### Films with (001) faces: calculated surface energy and mean nearest-neighbour distance

The values in the table were obtained from PET-OMat-S calculations in UPET and cover the surface energy and mean nearest-neighbour distance of 8 films with (001) faces.

```
crystal          crystal structure    film  surface energy (J/m²)  mean nearest-neighbour distance (Å)
Ti5Te4(001)                   I4/m   7.4 Å                    1.0                                2.746
TiPdSi2(001)                P2_1/m  13.7 Å                    1.7                                2.446
HfSi2(001)                    Cmcm   9.1 Å                    1.5                                2.540
BaAg2SnSe4(001)               I222   8.6 Å                    0.2                                2.660
TiPtSi(001)                   Pnma   3.7 Å                    2.0                                2.477
Co4Ru(001)                    C2/m  10.5 Å                    2.7                                2.463
NaTl(001)                    Fd-3m   9.6 Å                    0.3                                3.296
ScSb(001)                rock salt  11.8 Å                    0.5                                2.910
```

The surface energy ranged from 0.2 J/m² for BaAg2SnSe4(001) to 2.7 J/m² for Co4Ru(001), so these two crystals had the lowest and the highest surface energy in the set. A larger mean nearest-neighbour distance tended to go with a lower surface energy in this set. The tendency did not hold for ScSb(001) and BaAg2SnSe4(001). Although the mean nearest-neighbour distance of ScSb(001) was larger (2.910 Å, compared with 2.660 Å), its surface energy came out higher (0.5 J/m², compared with 0.2 J/m²).